The surface energy and work function of films that contain nitrogen

The table below holds the surface energy and work function of 15 films that contain nitrogen. All values were calculated with PBEsol in VASP.

```json
[
  {"crystal": "Al2PN(11-20)", "crystal structure": "R-3m", "film": "9.4 Å", "surface energy (J/m²)": 0.413, "work function (eV)": 4.67},
  {"crystal": "GaIn2AsN2(010)", "crystal structure": "Imm2", "film": "3.7 Å", "surface energy (J/m²)": 0.603, "work function (eV)": 3.72},
  {"crystal": "Al3AsPN(010)", "crystal structure": "Imm2", "film": "5.5 Å", "surface energy (J/m²)": 0.995, "work function (eV)": 4.75},
  {"crystal": "HfTiCrN3(110)", "crystal structure": "I4mm", "film": "4.3 Å", "surface energy (J/m²)": 1.418, "work function (eV)": 2.73},
  {"crystal": "TiAlN2(11-20)", "crystal structure": "P3m1", "film": "9.5 Å", "surface energy (J/m²)": 1.786, "work function (eV)": 3.23},
  {"crystal": "Nb4N3(100)", "crystal structure": "I4/mmm", "film": "8.7 Å", "surface energy (J/m²)": 1.867, "work function (eV)": 3.20},
  {"crystal": "NaLiAsPN4(100)", "crystal structure": "I-4", "film": "7.4 Å", "surface energy (J/m²)": 1.968, "work function (eV)": 5.86},
  {"crystal": "HfNb2CN2(001)", "crystal structure": "Immm", "film": "9.4 Å", "surface energy (J/m²)": 2.272, "work function (eV)": 3.23},
  {"crystal": "Zr2AlN(10-10)", "crystal structure": "P6_3/mmc", "film": "8.4 Å", "surface energy (J/m²)": 2.336, "work function (eV)": 3.93},
  {"crystal": "AlB2PN2(100)", "crystal structure": "Imm2", "film": "3.8 Å", "surface energy (J/m²)": 2.345, "work function (eV)": 5.30},
  {"crystal": "MgSiN2(10-10)", "crystal structure": "R-3m", "film": "4.1 Å", "surface energy (J/m²)": 2.812, "work function (eV)": 3.52},
  {"crystal": "TiTaCN(11-20)", "crystal structure": "R3m", "film": "6.1 Å", "surface energy (J/m²)": 3.271, "work function (eV)": 3.91},
  {"crystal": "Ti4CN3(010)", "crystal structure": "C2/m", "film": "4.5 Å", "surface energy (J/m²)": 3.369, "work function (eV)": 3.59},
  {"crystal": "Hf2Ti2C3N(11-20)", "crystal structure": "R-3m", "film": "7.9 Å", "surface energy (J/m²)": 3.450, "work function (eV)": 3.72},
  {"crystal": "Zr2Hf2C3N(11-20)", "crystal structure": "R-3m", "film": "6.5 Å", "surface energy (J/m²)": 3.461, "work function (eV)": 3.21}
]
```

The work function does not follow the surface energy in any clear way here. Although the surface energy of Zr2AlN(10-10) (2.336 J/m²) is close to that of AlB2PN2(100) (2.345 J/m²), their work function differs clearly: 3.93 eV against 5.30 eV. Of the crystals listed, Zr2Hf2C3N(11-20) has the highest surface energy, at 3.461 J/m², and Al2PN(11-20) the lowest surface energy, at 0.413 J/m².